### Crystals that contain tin: calculated minimum direct gaps

Listed below are the minimum direct gaps of 13 crystals that contain tin, as calculated using HSEsol and the VASP code. The crystal structures had previously been relaxed with r2SCAN. Unlike the other columns, the mean atomic mass is determined by the formula alone and is not a result of the calculations.

| crystal | mean atomic mass (u) | minimum direct gap (eV) |
|---|---|---|
| WSn2 (P6_222) | 140.42 | 0.8 |
| CdCu2SnTe4 (I-42m) | 108.58 | 0.6 |
| Cs2SnBr6 (Fm-3m) | 95.99 | 2.4 |
| Cd2SnPb2S5 (R3m) | 91.82 | 0.9 |
| SnSeS (C2) | 76.58 | 1.2 |
| ZrPtSn2S8 (C2/m) | 65.02 | 1.6 |
| ZrHfSnO6 (P3m1) | 53.82 | 4.6 |
| CdCu2SnO4 (C2/m) | 52.78 | 1.8 |
| KYSn2O6 (Amm2) | 46.14 | 3.9 |
| Sr2TiSnO6 (I4/m) | 43.78 | 4.6 |
| Si12Ge3Sn (R3m) | 42.10 | 1.0 |
| SnSiO4 (Cmmm) | 35.13 | 4.0 |
| Mg2GeSnO6 (R3) | 33.59 | 4.3 |

Although ZrHfSnO6 and CdCu2SnO4 have nearly the same mean atomic mass (53.82 u and 52.78 u), their minimum direct gap differs markedly (4.6 eV and 1.8 eV). For most of the crystals, a higher mean atomic mass goes together with a smaller minimum direct gap. One departure from the trend involves Cs2SnBr6 and Si12Ge3Sn: Cs2SnBr6 has the higher mean atomic mass of the two (95.99 u versus 42.10 u) but the larger minimum direct gap (2.4 eV versus 1.0 eV). Another departure concerns ZrHfSnO6, whose mean atomic mass of 53.82 u exceeds the 35.13 u of SnSiO4, while its minimum direct gap of 4.6 eV is larger than the 4.0 eV obtained for SnSiO4. For the 6 crystals that contain oxygen, the mean minimum direct gap amounts to 3.9 eV. The remaining crystals average 1.2 eV.